## Table of density of states near the Fermi level and lattice parameter a for crystals of space group P4mm

For 10 crystals of space group P4mm, the density of states near the Fermi level and lattice parameter a given here were calculated with r2SCAN+D3(BJ), using the unnamed code.

| crystal | DOS within 0.2 eV of the Fermi level (states/eV per atom) | a (Å) |
|---|---|---|
| NbAlRhRu | 0.592 | 2.9911 |
| NbGaRhRu | 0.627 | 3.0052 |
| Ti2CuRu | 0.863 | 3.1413 |
| NbCuRhRu | 0.384 | 3.1476 |
| CuRuMo2 | 0.930 | 3.1652 |
| LiSc | 1.113 | 3.3194 |
| CuSnO2 | 0.235 | 3.7801 |
| ZnCu2SnO4 | 0.263 | 3.8277 |
| La3Ti3Al2C2 | 0.693 | 4.4827 |
| Y3Ti3Al2C2 | 0.657 | 4.5075 |

- At 4.5075 Å, the lattice parameter a of Y3Ti3Al2C2 is the largest listed here. The smallest value, 2.9911 Å, is that of NbAlRhRu.
- For the crystals listed, the lattice parameter a and the density of states near the Fermi level appear to be unrelated in any clear way.
- Ti2CuRu and NbCuRhRu have nearly the same lattice parameter a, 3.1413 Å and 3.1476 Å, but clearly different densities of states near the Fermi level, 0.863 states/eV per atom and 0.384 states/eV per atom.
- Averaged over the 5 crystals that contain ruthenium, the lattice parameter a is 3.0901 Å, compared with 3.9835 Å for the rest.